### Defect formation energy, maximum gap near the Fermi level and maximum shift of a host atom for a set of hydrogen interstitials

The table lists the defect formation energy, maximum gap near the Fermi level and maximum shift of a host atom of 8 hydrogen interstitials, calculated with PBEsol in VASP.

| crystal | crystal structure | defect | defect formation energy (eV) | max. gap near the Fermi level (eV) | max. shift of a host atom (Å) |
|---|---|---|---|---|---|
| ZnTe | wurtzite | H interstitial, cell of 37 atoms | 1.86 | 1.328 | 0.881 |
| ScInN2 | R-3m | H interstitial, −2% biaxial strain in the (0001) plane, cell of 29 atoms | 2.04 | 1.699 | 0.209 |
| Bi2SeO2 | I4/mmm | H interstitial, cell of 26 atoms | 1.00 | 0.549 | 0.438 |
| GaP | R-3m | H interstitial, cell of 29 atoms | 1.56 | 0.589 | 0.629 |
| MgGaInO4 | R3m | H interstitial, cell of 29 atoms | 1.32 | 1.849 | 0.460 |
| Si5SnC6 | P3m1 | H interstitial, cell of 49 atoms | 1.90 | 1.032 | 0.179 |
| GaInO3 | R3c | H interstitial, cell of 41 atoms | 1.07 | 1.618 | 0.257 |
| BeSiN2 | I-42d | H interstitial, cell of 33 atoms | 3.00 | 2.747 | 0.591 |

The H interstitial in ZnTe shows the largest maximum shift of a host atom, 0.881 Å, while the H interstitial in Si5SnC6 shows the smallest maximum shift of a host atom, 0.179 Å. The defect formation energy and the maximum shift of a host atom show no clear relation in this table. Averaged over the 3 crystals that contain indium, the maximum shift of a host atom is 0.309 Å, against 0.544 Å for the rest. Defect energies are for neutral defects, with atoms exchanged with the pure elements.